The following table holds 19 crystals of two elements together with their density of states near the Fermi level and volume per atom, all calculated by me with r2SCAN in VASP 6.6.1.

| crystal | structure | DOS within 0.2 eV of the Fermi level (states/eV per atom) | volume per atom (Å³) |
|---|---|---|---|
| MgPt | CsCl type | 0.47 | 15.39 |
| Mo3Sn | Pm-3n | 0.56 | 16.57 |
| TiW7 | P2/m | 0.44 | 15.92 |
| Ru2Mo | cubic Laves | 1.32 | 14.75 |
| TaMo3 | Cmmm | 0.44 | 16.21 |
| Si2Sn | P-3m1 | 0.22 | 24.33 |
| Ge2Sn3 | P4/mbm | 0.44 | 23.93 |
| Pt3N | P6_322 | 0.42 | 13.76 |
| Rh7W | Fm-3m | 0.89 | 13.96 |
| NiCu3 | Fm-3m | 0.39 | 11.21 |
| KO2 | I4/mmm | 1.65 | 16.31 |
| LaAl4 | I4/mmm | 0.48 | 21.14 |
| Ta3Ga | Pm-3n | 1.32 | 17.24 |
| MgCd2 | cubic Laves | 0.26 | 22.04 |
| Ni7Sb | Fm-3m | 1.12 | 11.61 |
| Pd2Si | P-62m | 0.20 | 14.16 |
| Ge5Sn3 | P-43m | 0.03 | 27.25 |
| PdIr5 | P-3m1 | 0.99 | 14.38 |
| La3Al | Cu3Au type | 1.32 | 31.03 |

In this table KO2 has the highest density of states near the Fermi level, 1.65 states/eV per atom, and Ge5Sn3 the lowest, 0.03 states/eV per atom. No clear tendency links the density of states near the Fermi level to the volume per atom among these crystals. Although Pd2Si and PdIr5 have nearly equal volumes per atom, 14.16 Å³ and 14.38 Å³, their densities of states near the Fermi level of 0.20 states/eV per atom and 0.99 states/eV per atom are clearly different.